### Films with (001) faces that contain silicon and their electron affinity, ionisation energy and band gap

The table below holds 8 films with (001) faces that contain silicon. Its columns give the electron affinity, ionisation energy and band gap. The values come from calculations with LDA in VASP. These calculations use structures that were relaxed with PBEsol.

| crystal | crystal structure | film | electron affinity (eV) | ionisation energy (eV) | band gap (eV) |
|---|---|---|---|---|---|
| CaMgSi(001) | Pnma | 4.1 Å | 2.42 | 2.8 | 0.428 |
| Si3Ge2(001) | C2/m | 5.3 Å, H-capped | 3.29 | 5.4 | 2.096 |
| SiGe(001) | Pmma | 5.5 Å, H-capped | 3.56 | 5.3 | 1.752 |
| Si(001) | diamond | 5.4 Å, H-capped | 3.60 | 5.5 | 1.890 |
| ZrSiO4(001) | I4_1/a | 10.5 Å | 3.64 | 7.7 | 4.101 |
| SiO2(001) | P4_12_12 | 7.0 Å | 4.86 | 8.3 | 3.476 |
| SiGeO4(001) | P-42_1m | 5.6 Å | 5.63 | 8.3 | 2.720 |
| Si3GeO8(001) | Immm | 9.1 Å | 5.65 | 7.8 | 2.139 |

ZrSiO4(001) and Si3GeO8(001) have nearly the same ionisation energy: 7.7 eV and 7.8 eV. Their electron affinity differs clearly: 3.64 eV against 5.65 eV. Crystals with a higher ionisation energy mostly have a larger electron affinity as well. This is a tendency, not a strict rule. SiO2(001) and Si3GeO8(001) do not fit the tendency. SiO2(001) has a higher ionisation energy (8.3 eV, against 7.8 eV for Si3GeO8(001)). Its electron affinity is smaller all the same (4.86 eV, against 5.65 eV). Among the crystals that contain oxygen, 4 in all, the mean ionisation energy is 8.0 eV. Among the remaining ones it is 4.8 eV.